### Films with (100) faces: calculated electron affinity, minimum direct gap and ionisation energy

We calculate the electron affinity, minimum direct gap and ionisation energy of 8 films with (100) faces with HSE06+D3(BJ), using VASP, and collect the results in the table below. A separate PBEsol relaxation fixed the crystal structures before this step.

```
crystal          crystal structure                     film  electron affinity (eV)  minimum direct gap (eV)  ionisation energy (eV)
Ga3InO6(100)                     –  12 Å, In at the surface                   3.986                    3.746                     7.7
ZnCd4Se2S3(100)               Imm2                    6.2 Å                   3.683                    2.749                     6.4
GaInSeS(100)                Pmn2_1                    3.9 Å                   4.179                    1.955                     6.0
AgP2(100)                   P2_1/c                   11.3 Å                   2.599                    1.761                     4.4
GaInSb2(100)                Pmn2_1                    6.7 Å                   4.176                    1.530                     5.3
In3SbP2(100)                 I-4m2                    8.6 Å                   3.668                    1.412                     5.1
Al4GaSb5(100)                 Imm2                    8.7 Å                   3.951                    1.285                     5.2
KZnBi(100)                  P4/nmm                    4.7 Å                   2.530                    0.512                     3.0
```

The electron affinity is largest for GaInSeS(100), at 4.179 eV, and smallest for KZnBi(100), at 2.530 eV. You can see a tendency for the ionisation energy to be higher where the electron affinity is larger. Compare GaInSeS(100) and Ga3InO6(100): the electron affinity is 4.179 eV for GaInSeS(100) and 3.986 eV for Ga3InO6(100), while the ionisation energy is 6.0 eV and 7.7 eV. So GaInSeS(100) has the larger electron affinity but a lower ionisation energy.